This table lists the density of states near the Fermi level, surface energy, work function and mean nearest-neighbour distance of 17 films with (11-20) faces. All values were calculated with PBE in the unnamed code.

```json
[
  {"crystal": "MgAl(11-20)", "crystal structure": "R-3m", "film": "9.2 Å", "DOS within 0.2 eV of the Fermi level (states/eV per atom)": 0.41, "surface energy (J/m²)": 0.7, "work function (eV)": 3.54, "mean nearest-neighbour distance (Å)": 2.88},
  {"crystal": "ZrNbN2(11-20)", "crystal structure": "P-6m2", "film": "4.6 Å", "DOS within 0.2 eV of the Fermi level (states/eV per atom)": 0.79, "surface energy (J/m²)": 2.3, "work function (eV)": 3.66, "mean nearest-neighbour distance (Å)": 2.05},
  {"crystal": "Ta6C2N(11-20)", "crystal structure": "P312", "film": "5.4 Å", "DOS within 0.2 eV of the Fermi level (states/eV per atom)": 0.83, "surface energy (J/m²)": 3.4, "work function (eV)": 3.76, "mean nearest-neighbour distance (Å)": 2.09},
  {"crystal": "HfNbW2C3(11-20)", "crystal structure": "R3m", "film": "4.7 Å", "DOS within 0.2 eV of the Fermi level (states/eV per atom)": 0.58, "surface energy (J/m²)": 2.8, "work function (eV)": 3.85, "mean nearest-neighbour distance (Å)": 2.08},
  {"crystal": "NbN(11-20)", "crystal structure": "NiAs type", "film": "7.5 Å", "DOS within 0.2 eV of the Fermi level (states/eV per atom)": 0.52, "surface energy (J/m²)": 2.5, "work function (eV)": 3.91, "mean nearest-neighbour distance (Å)": 2.11},
  {"crystal": "TiTaC2(11-20)", "crystal structure": "R-3m", "film": "6.2 Å", "DOS within 0.2 eV of the Fermi level (states/eV per atom)": 0.59, "surface energy (J/m²)": 3.5, "work function (eV)": 4.00, "mean nearest-neighbour distance (Å)": 2.09},
  {"crystal": "TaNb2P3(11-20)", "crystal structure": "P-6m2", "film": "6.7 Å", "DOS within 0.2 eV of the Fermi level (states/eV per atom)": 0.64, "surface energy (J/m²)": 2.4, "work function (eV)": 4.11, "mean nearest-neighbour distance (Å)": 2.48},
  {"crystal": "Ti3WC4(11-20)", "crystal structure": "R-3m", "film": "4.6 Å", "DOS within 0.2 eV of the Fermi level (states/eV per atom)": 0.55, "surface energy (J/m²)": 3.4, "work function (eV)": 4.12, "mean nearest-neighbour distance (Å)": 2.10},
  {"crystal": "HfWN2(11-20)", "crystal structure": "P-6m2", "film": "7.4 Å", "DOS within 0.2 eV of the Fermi level (states/eV per atom)": 0.56, "surface energy (J/m²)": 2.3, "work function (eV)": 4.21, "mean nearest-neighbour distance (Å)": 2.12},
  {"crystal": "VSiC2(11-20)", "crystal structure": "P3m1", "film": "6.3 Å", "DOS within 0.2 eV of the Fermi level (states/eV per atom)": 0.46, "surface energy (J/m²)": 2.2, "work function (eV)": 4.36, "mean nearest-neighbour distance (Å)": 1.85},
  {"crystal": "AlAgTe2(11-20)", "crystal structure": "R-3m", "film": "6.1 Å", "DOS within 0.2 eV of the Fermi level (states/eV per atom)": 0.32, "surface energy (J/m²)": 0.4, "work function (eV)": 4.45, "mean nearest-neighbour distance (Å)": 2.78},
  {"crystal": "AlAg(11-20)", "crystal structure": "R-3m", "film": "4.4 Å", "DOS within 0.2 eV of the Fermi level (states/eV per atom)": 0.68, "surface energy (J/m²)": 1.0, "work function (eV)": 4.46, "mean nearest-neighbour distance (Å)": 2.80},
  {"crystal": "WN(11-20)", "crystal structure": "WC type", "film": "14.3 Å", "DOS within 0.2 eV of the Fermi level (states/eV per atom)": 0.52, "surface energy (J/m²)": 1.7, "work function (eV)": 4.49, "mean nearest-neighbour distance (Å)": 2.16},
  {"crystal": "Cu3AgPt(11-20)", "crystal structure": "R3m", "film": "4.1 Å", "DOS within 0.2 eV of the Fermi level (states/eV per atom)": 0.65, "surface energy (J/m²)": 1.5, "work function (eV)": 4.62, "mean nearest-neighbour distance (Å)": 2.53},
  {"crystal": "Fe3Co2Ni(11-20)", "crystal structure": "P-3m1", "film": "8.0 Å", "DOS within 0.2 eV of the Fermi level (states/eV per atom)": 0.87, "surface energy (J/m²)": 2.1, "work function (eV)": 4.78, "mean nearest-neighbour distance (Å)": 2.42},
  {"crystal": "Co3Ge2(11-20)", "crystal structure": "P-6m2", "film": "7.9 Å", "DOS within 0.2 eV of the Fermi level (states/eV per atom)": 1.07, "surface energy (J/m²)": 1.4, "work function (eV)": 4.80, "mean nearest-neighbour distance (Å)": 2.36},
  {"crystal": "ZnCuS2(11-20)", "crystal structure": "P3m1", "film": "7.5 Å", "DOS within 0.2 eV of the Fermi level (states/eV per atom)": 0.48, "surface energy (J/m²)": 0.4, "work function (eV)": 5.80, "mean nearest-neighbour distance (Å)": 2.24}
]
```

For MgAl(11-20) the mean nearest-neighbour distance is 2.88 Å. No crystal in the table goes above that. For VSiC2(11-20) it is 1.85 Å, and none goes below. The surface energy and the mean nearest-neighbour distance tend to move in opposite directions in this table. A crystal with a higher surface energy will most often have a smaller mean nearest-neighbour distance. A few may break the pattern. Here is a case that breaks the rule. Ti3WC4(11-20) has a surface energy of 3.4 J/m², VSiC2(11-20) one of 2.2 J/m². So the surface energy is higher for Ti3WC4(11-20). Its mean nearest-neighbour distance is 2.10 Å, though, and that is larger than 1.85 Å for VSiC2(11-20).